Here we turn to 7 point defects in crystals that contain aluminium, whose distance to the site's neighbours and substitution energy were calculated with SevenNet-0. All calculations were made in SevenNet, and the table below sets out the results.

```
crystal,crystal structure,defect,mean distance to neighbours (Å),substitution energy (eV)
TaNbAl6,C2/m,"In-doped, cell of 48 atoms",2.90,1.02
Al,I4/mmm,"Mg-doped, cell of 36 atoms",2.90,0.12
InAlSb2,I-42d,"Sn-doped, cell of 32 atoms",2.74,0.55
Al2PN,C222,"Se-doped, +0.8% biaxial strain in the (110) plane, cell of 32 atoms",2.45,-0.60
Al4PN3,Pm,"Si-doped, cell of 32 atoms",2.40,4.58
HfTaAlC,P-3m1,"O-doped, cell of 32 atoms",2.23,-0.72
ScAlO3,R32,"Si-doped, cell of 40 atoms",1.85,1.90
```

For the crystals at hand, the substitution energy does not follow the distance to the site's neighbours in any recognisable way.

The defects are neutral, and their energies are for atoms exchanged with the pure elements.